**Calculated density, formation energy and volume per atom of crystals of space group Fddd**

The table below gives the density, formation energy and volume per atom of 8 crystals of space group Fddd, calculated with MACE-MPA-0 in MACE. I should add that the mean atomic mass comes from the formula, not from the calculations.

| crystal | density (g/cm³) | mean atomic mass (u) | formation energy (eV/atom) | volume per atom (Å³) |
|---|---|---|---|---|
| LiAuTe | 6.85 | 110.50 | -0.5376 | 26.80 |
| TiSi2 | 4.11 | 34.68 | -0.5605 | 14.00 |
| HfSi2 | 8.05 | 78.22 | -0.4708 | 16.13 |
| NbAl2 | 4.83 | 48.96 | -0.2721 | 16.81 |
| MoSi2 | 6.24 | 50.71 | -0.4488 | 13.49 |
| CrSn2 | 7.98 | 96.47 | 0.1382 | 20.08 |
| ZrSi2 | 5.00 | 49.13 | -0.5259 | 16.32 |
| SnO2 | 3.55 | 50.24 | -1.4346 | 23.49 |

The density is highest for HfSi2 and lowest for SnO2, at 8.05 g/cm³ and 3.55 g/cm³. There is a general tendency for the mean atomic mass to be higher where the density is higher. For HfSi2 and LiAuTe the tendency is reversed. The density is 8.05 g/cm³ for HfSi2 and 6.85 g/cm³ for LiAuTe, while the mean atomic mass is 78.22 u and 110.50 u, so that the mean atomic mass of HfSi2 is lower despite its higher density. The explanation for LiAuTe being less dense than HfSi2, despite its heavier atoms, is the volume per atom: 26.80 Å³ for LiAuTe and 16.13 Å³ for HfSi2. Down the group, the density becomes larger at each step, as the series TiSi2 4.11 g/cm³, ZrSi2 5.00 g/cm³, HfSi2 8.05 g/cm³ shows.